Table of maximum atomic spin moment and volume per atom for crystals of space group Fmmm

For 15 crystals of space group Fmmm, maximum atomic spin moment and volume per atom were calculated with PBE+U in VASP and are given in the table. The mean atomic mass was not calculated but followed from the formula.

```json
[
  {"crystal": "Gd2AgGe3", "mean atomic mass (u)": 106.7, "max. spin moment of an atom (μB)": 6.94, "volume per atom (Å³)": 21.96},
  {"crystal": "Eu2Au5C4", "mean atomic mass (u)": 121.5, "max. spin moment of an atom (μB)": 6.75, "volume per atom (Å³)": 16.89},
  {"crystal": "Ba4La2Co6O13", "mean atomic mass (u)": 55.5, "max. spin moment of an atom (μB)": 2.59, "volume per atom (Å³)": 15.19},
  {"crystal": "Rb2NaCo2F7", "mean atomic mass (u)": 37.1, "max. spin moment of an atom (μB)": 2.76, "volume per atom (Å³)": 15.57},
  {"crystal": "Eu4MgTl", "mean atomic mass (u)": 139.4, "max. spin moment of an atom (μB)": 6.85, "volume per atom (Å³)": 38.09},
  {"crystal": "Eu3Ag8B6", "mean atomic mass (u)": 81.4, "max. spin moment of an atom (μB)": 6.78, "volume per atom (Å³)": 16.36},
  {"crystal": "Sr2LiFe3O6", "mean atomic mass (u)": 37.1, "max. spin moment of an atom (μB)": 3.62, "volume per atom (Å³)": 13.90},
  {"crystal": "Gd2Rh4IrB4", "mean atomic mass (u)": 87.4, "max. spin moment of an atom (μB)": 6.95, "volume per atom (Å³)": 13.88},
  {"crystal": "Ba2NaMn3O6", "mean atomic mass (u)": 46.5, "max. spin moment of an atom (μB)": 3.41, "volume per atom (Å³)": 15.29},
  {"crystal": "K2NaCo2F7", "mean atomic mass (u)": 29.3, "max. spin moment of an atom (μB)": 2.76, "volume per atom (Å³)": 14.78},
  {"crystal": "Cs2RbCo2F7", "mean atomic mass (u)": 50.2, "max. spin moment of an atom (μB)": 2.77, "volume per atom (Å³)": 17.56},
  {"crystal": "Sr2GaFeO5", "mean atomic mass (u)": 42.3, "max. spin moment of an atom (μB)": 4.21, "volume per atom (Å³)": 14.09},
  {"crystal": "Li2V3O7", "mean atomic mass (u)": 23.2, "max. spin moment of an atom (μB)": 1.07, "volume per atom (Å³)": 11.01},
  {"crystal": "Ba2Sc2CoO6", "mean atomic mass (u)": 47.2, "max. spin moment of an atom (μB)": 2.70, "volume per atom (Å³)": 16.12},
  {"crystal": "Sr4Y2Ni2O9", "mean atomic mass (u)": 46.5, "max. spin moment of an atom (μB)": 1.62, "volume per atom (Å³)": 16.83}
]
```

The volume per atom ranged from 11.01 Å³ for Li2V3O7 to 38.09 Å³ for Eu4MgTl. On the whole, a higher mean atomic mass went with a larger volume per atom in this table.

The comparison of Gd2Rh4IrB4 with Rb2NaCo2F7 ran the other way. With 87.4 u against 37.1 u, Gd2Rh4IrB4 had the higher mean atomic mass, yet its volume per atom of 13.88 Å³ was smaller than the 15.57 Å³ of Rb2NaCo2F7. The 3 crystals that contain europium had a mean volume per atom of 23.78 Å³, the others one of 15.52 Å³.